We calculated the bulk modulus, density of states near the Fermi level, density and volume per atom of 11 crystals that contain aluminium with PBE+D3(BJ), using CP2K, and collect the results in the table below.

| crystal | structure | bulk modulus (GPa) | DOS within 0.2 eV of the Fermi level (states/eV per atom) | density (g/cm³) | volume per atom (Å³) |
|---|---|---|---|---|---|
| AlInSbN | P3m1 | 69.29 | 0.212 | 5.3 | 21.687 |
| AlBSbN | R3m | 112.76 | 0.143 | 5.0 | 14.492 |
| Al2PN | P-4m2 | 122.33 | 0.082 | 2.8 | 14.684 |
| AlAs | rock salt | 88.63 | 0.389 | 4.7 | 18.019 |
| BaAlGe | P-6m2 | 45.69 | 0.493 | 4.6 | 28.231 |
| LiAlAg2 | Heusler | 87.61 | 0.264 | 6.9 | 15.005 |
| AlAs | NiAs type | 90.65 | 0.195 | 4.7 | 17.916 |
| MgAl2As2 | R-3m | 64.31 | 0.051 | 3.6 | 21.291 |
| BaAlSi | P-6m2 | 52.20 | 0.471 | 3.9 | 27.044 |
| Al2GaAsN2 | P3m1 | 117.88 | 0.197 | 4.6 | 13.740 |
| AlBSbAs | R3m | 79.53 | 0.197 | 4.6 | 20.933 |

- A larger volume per atom is, for most of the crystals, accompanied by a lower bulk modulus.
- For AlInSbN and MgAl2As2 the trend is reversed: AlInSbN has the larger volume per atom of the two (21.687 Å³ against 21.291 Å³), while its bulk modulus is higher (69.29 GPa against 64.31 GPa).
- Of all entries, the bulk modulus is highest for Al2PN, at 122.33 GPa, and lowest for BaAlGe, at 45.69 GPa.